### Results for crystals that contain tin: maximum instantaneous d-shell moment and quasiparticle mass enhancement

Listed below are the maximum instantaneous d-shell moment and quasiparticle mass enhancement of 21 crystals that contain tin, as calculated with PBEsol+DMFT in w2dynamics. For the geometry, we used structures that had already been relaxed with PBEsol. DMFT describes the paramagnet at 600 K.

```
crystal              max. instantaneous moment of a d shell (μB)  mass enhancement
AuPd2Sn (P3m1)                                             0.641             1.029
InNi4Sn2Sb (I4/mmm)                                        0.944             1.226
In2Ni2SnSb (P-4m2)                                         0.949             1.118
Ni3Sn (Cu3Au type)                                         0.984             1.600
PdSnBr6 (R-3)                                              0.992             1.283
NiPt2Sn (P4/mmm)                                           0.996             1.481
InCo4Sn2Sb (I4/mmm)                                        1.344             1.419
CoSn (P6/mmm)                                              1.376             1.417
CaCoNiSn2 (I-4m2)                                          1.450             1.633
Co2AuSn (P4/mmm)                                           1.480             2.020
RuSn (P6/mmm)                                              1.500             1.429
CoRu5Sn6 (C2/m)                                            1.564             1.921
TiCo2Sn (Heusler)                                          1.592             1.983
AlFe2Sn (Heusler)                                          1.685             1.521
Ti3Sn (Pm-3n)                                              1.694             1.338
FeSn (CsCl type)                                           1.761             1.928
FeSn (P6/mmm)                                              2.078             3.348
FeSnPb (Ima2)                                              2.199             4.159
Fe3Sn (P6_3/mmc)                                           2.248             4.316
Fe3Sn (Cu3Au type)                                         2.296             4.715
Fe6SiSn2 (P-62m)                                           2.305             4.176
```

Crystals with a larger quasiparticle mass enhancement mostly have a larger maximum instantaneous d-shell moment as well. An exception: Ni3Sn has a quasiparticle mass enhancement of 1.600 and Ti3Sn one of 1.338, so the quasiparticle mass enhancement of Ni3Sn is larger. Even so, the maximum instantaneous d-shell moment of Ni3Sn (0.984 μB) is smaller than that of Ti3Sn (1.694 μB). Co2AuSn and AlFe2Sn form a further exception: Co2AuSn has the larger quasiparticle mass enhancement of the two (2.020 against 1.521), but its maximum instantaneous d-shell moment is smaller than that of AlFe2Sn (1.480 μB against 1.685 μB).